The table below covers 13 oxygen interstitials. The defect formation energy and maximum shift of a host atom in it were calculated with SevenNet-0+D3(BJ), using SevenNet.

| crystal | crystal structure | defect | defect formation energy (eV) | max. shift of a host atom (Å) |
|---|---|---|---|---|
| MgGeN2 | P3m1 | O interstitial, +2% biaxial strain in the (0001) plane, cell of 37 atoms | -0.142 | 0.564 |
| In2CS | R3m | O interstitial, cell of 29 atoms | -1.817 | 0.930 |
| La2Si3O9 | P6_3/m | O interstitial, cell of 29 atoms | 1.415 | 1.040 |
| GaIn3Se4 | P3m1 | O interstitial, cell of 33 atoms | -0.480 | 0.319 |
| Al2In3As2P3 | R3m | O interstitial, cell of 31 atoms | -1.324 | 0.516 |
| AlIn3N4 | P-43m | O interstitial, cell of 33 atoms | 0.393 | 0.819 |
| ZrHfGe2O8 | I-4 | O interstitial, cell of 25 atoms | 2.131 | 0.599 |
| MgTe | wurtzite | O interstitial, cell of 37 atoms | -1.164 | 0.783 |
| AlGa2InO6 | R3 | O interstitial, cell of 41 atoms | 2.036 | 0.627 |
| ZnCdO2 | R3m | O interstitial, cell of 29 atoms | 1.046 | 0.867 |
| InTe | P6_3/mmc | O interstitial, cell of 33 atoms | -0.613 | 0.389 |
| Cd2SnO4 | Pbam | O interstitial, cell of 29 atoms | 1.599 | 0.839 |
| ZrHfS4 | P-3m1 | O interstitial, cell of 37 atoms | -1.117 | 1.105 |

The maximum shift of a host atom spans from 0.319 Å for the O interstitial in GaIn3Se4 up to 1.105 Å for the O interstitial in ZrHfS4. If you try to match maximum shift of a host atom against defect formation energy, nothing systematic comes out here. Averaged over the 6 crystals that contain indium, the maximum shift of a host atom is 0.600 Å, while the others come to 0.828 Å. These are neutral defects. Their energies are given for exchanging atoms with the pure elements.